Calculated formation energy, band gap and minimum optical phonon frequency of crystals of space group Pmn2_1

Here we compare 16 crystals of space group Pmn2_1. For each, the table gives the formation energy, band gap and minimum optical phonon frequency. These were calculated with PBEsol, using the unnamed plane-wave code.

\begin{tabular}{lrrr}
\hline
crystal & formation energy (eV/atom) & band gap (eV) & min. optical phonon at Γ (cm⁻¹) \\
\hline
YTaO4 & -3.1465 & 4.4 & 19 \\
LuTaO4 & -3.1261 & 4.4 & 18 \\
PbSO4 & -1.5159 & 4.1 & 30 \\
GaAlN2 & -1.0255 & 2.9 & 156 \\
SrCaH4 & -0.5991 & 2.7 & 93 \\
ZnBeSe2 & -0.7178 & 2.3 & 65 \\
TiGeO4 & -2.4307 & 1.6 & 98 \\
GaAlP2 & -0.4861 & 1.4 & 81 \\
GaAlAs2 & -0.3668 & 1.0 & 59 \\
TiZnCu2S4 & -0.7710 & 0.9 & 52 \\
GaAlSb2 & -0.1097 & 0.4 & 40 \\
Ga2PN & -0.2814 & 0.0 & 65 \\
In2PN & 0.0255 & 0.0 & 45 \\
NbCrO4 & -2.2682 & 0.0 & 45 \\
In2SbAs & -0.1203 & 0.0 & 36 \\
NiSnSb & -0.2210 & 0.0 & 80 \\
\hline
\end{tabular}

The highest minimum optical phonon frequency in the table is that of GaAlN2. The lowest is that of LuTaO4. Compare the formation energy with the minimum optical phonon frequency. No clear pattern connects the two in this table. The 3 crystals that contain nitrogen have a mean minimum optical phonon frequency of 89 cm⁻¹. The others have a mean of 55 cm⁻¹.